Calculated distance to the site's neighbours and density of states near the Fermi level of point defects in crystals that contain silicon

The distance to the site's neighbours and density of states near the Fermi level listed here for 10 point defects in crystals that contain silicon are calculated values. We obtained them with PBEsol in VASP 6.6.1.

```
crystal	crystal structure	defect	mean distance to neighbours (Å)	DOS within 0.4 eV of the Fermi level (states/eV per atom)
Ti2TaNbSi4	Pmmm	Ge-doped, cell of 32 atoms	2.8243	0.51
TiNi2PdSi4	Pm	12.5% Al	2.6638	0.59
Ni3PtSi4	Pm	16.7% Au	2.6418	0.30
PdPtSi2	Pmc2_1	25% As, +2.4% biaxial strain in the (010) plane	2.6794	0.33
SiGeSn2	R-3m	25% Ga	2.6163	0.19
Pd6SiGe2	P-6	25% Ga	2.4428	0.27
LaMg4Si3	P4/mmm	Sb-doped, cell of 32 atoms	2.8727	0.34
HfTiSiC	Pmn2_1	12.5% O	2.3561	0.46
Ti4AlSi3	Pm	16.7% Ga	2.6083	0.56
WMoSi4	Cmme	4.17% Ge	2.6378	0.13
```

The largest distance to the site's neighbours here is that of Sb-doped LaMg4Si3, 2.8727 Å, and the smallest is that of HfTiSiC with 12.5% O, 2.3561 Å. Within this set, there is no clear link between distance to the site's neighbours and density of states near the Fermi level.